How crystals that contain niobium compare in exciton binding energy and refractive index at 589 nm with excitons

For 6 crystals that contain niobium, we calculate the exciton binding energy and refractive index at 589 nm with excitons with G0W0+BSE, running the calculations in VASP, and collect the results in the table below. Before these calculations, PBEsol relaxes the crystal structures. The mean atomic mass is simple arithmetic on the formula, not an output of the calculations.

```
crystal  structure  binding energy of the lowest direct exciton (eV)  refractive index at 589 nm, with excitons  mean atomic mass (u)
NbCu3S4      P-43m                                              0.45                                        2.8                  51.5
ScNbO4        Cmmm                                              0.58                                        2.4                  33.6
NbTlF8        Amm2                                              1.12                                        1.7                  44.9
NbGaF8        Cmmm                                              1.82                                        1.5                  31.5
ScNbF8        Amm2                                              1.96                                        1.6                  29.0
NbAlF8        Amm2                                              3.02                                        1.4                  27.2
```

No crystal here has a refractive index at 589 nm with excitons above that of NbCu3S4, 2.8, and none falls below that of NbAlF8, 1.4. Where the exciton binding energy is larger, the refractive index at 589 nm with excitons tends to be lower. Compare ScNbF8 with NbGaF8. The exciton binding energy is larger for ScNbF8, 1.96 eV against 1.82 eV, and still the refractive index at 589 nm with excitons of ScNbF8 is higher: 1.6 against 1.5.